### Computed formation energy and volume per atom for crystals of space group P4/mbm

Calculated values of the formation energy and volume per atom are reported for 13 crystals of space group P4/mbm. UPET was used throughout, with PET-OMat-S as the method. Unlike the other columns, the mean atomic mass is determined by the composition alone and was not calculated.

```
crystal   formation energy (eV/atom)  mean atomic mass (u)  volume per atom (Å³)
CeB2C2                       −0.4945                    37                 10.84
Nb3B2                        −0.6251                    60                 12.88
Al2Mo3                        0.0169                    68                 15.40
Sc2Ni2Sn                     −0.6175                    65                 17.08
Al3Ge2                        0.1699                    45                 18.24
Lu2Pd2Sn                     −0.9422                   136                 21.09
Lu2Pd2Pb                     −0.8417                   154                 21.73
Y2TiGe2                      −0.7322                    74                 21.86
La2InNi2                     −0.4526                   102                 22.73
La2InCu2                     −0.3433                   104                 24.39
CsGeI3                       −0.9479                   117                 43.37
CsSnI3                       −1.0842                   126                 48.85
CsPbI3                       −1.1549                   144                 50.67
```

Of all entries, CsPbI3 shows the largest volume per atom (50.67 Å³) and CeB2C2 the smallest (10.84 Å³). In most cases, the volume per atom is larger where the mean atomic mass is higher.

A deviation is observed for Lu2Pd2Pb compared with CsGeI3. Its mean atomic mass is higher (154 u against 117 u), but its volume per atom (21.73 Å³) is smaller than that of CsGeI3 (43.37 Å³). A mean volume per atom of 47.63 Å³ is obtained for the 3 crystals that contain iodine, and one of 18.62 Å³ for the remaining crystals. The volume per atom rises consistently along the series CsGeI3 43.37 Å³, CsSnI3 48.85 Å³, CsPbI3 50.67 Å³, in which one element is exchanged for the one below it in the same group.